The following table gives calculated values of maximum shift of a host atom and outward shift of the neighbours for 11 point defects in crystals that contain hafnium. All values were obtained with SevenNet-l3i5 in SevenNet.

| crystal | crystal structure | defect | max. shift of a host atom (Å) | mean outward shift of neighbours (Å) |
|---|---|---|---|---|
| ZrHf2TiO8 | P-42m | Hf vacancy, cell of 23 atoms | 0.37 | 0.299 |
| ZrHfGe2O8 | I-4 | Zr-on-Ge antisite (site 1 of 2), cell of 24 atoms | 0.20 | 0.198 |
| Ba2HfTiO6 | Fm-3m | O vacancy, cell of 39 atoms | 0.11 | 0.087 |
| Hf2AsP | P6_3/mmc | As vacancy, cell of 31 atoms | 0.06 | 0.064 |
| Hf4Nb2C3N3 | Pm | Nb vacancy (next to 4 C and 2 N), cell of 23 atoms | 0.09 | 0.060 |
| HfTi2N3 | P2/m | N vacancy (site 3 of 4), cell of 23 atoms | 0.09 | 0.052 |
| Hf3TiC2N2 | R3m | N-on-C antisite (next to 3 Hf and 3 Ti), cell of 32 atoms | 0.04 | 0.018 |
| ZrHfN2 | C2/m | N vacancy (next to 2 Hf and 4 Zr), cell of 31 atoms | 0.03 | 0.003 |
| HfFe2 | cubic Laves | Hf vacancy, cell of 23 atoms | 0.20 | -0.012 |
| Hf2SiGeO8 | I-4 | Ge-on-Hf antisite (site 2 of 2), cell of 24 atoms | 0.08 | -0.021 |
| HfCo2Si2 | I4/mmm | Si vacancy, cell of 24 atoms | 0.24 | -0.158 |

No clear relation between the outward shift of the neighbours and the maximum shift of a host atom is evident in this table.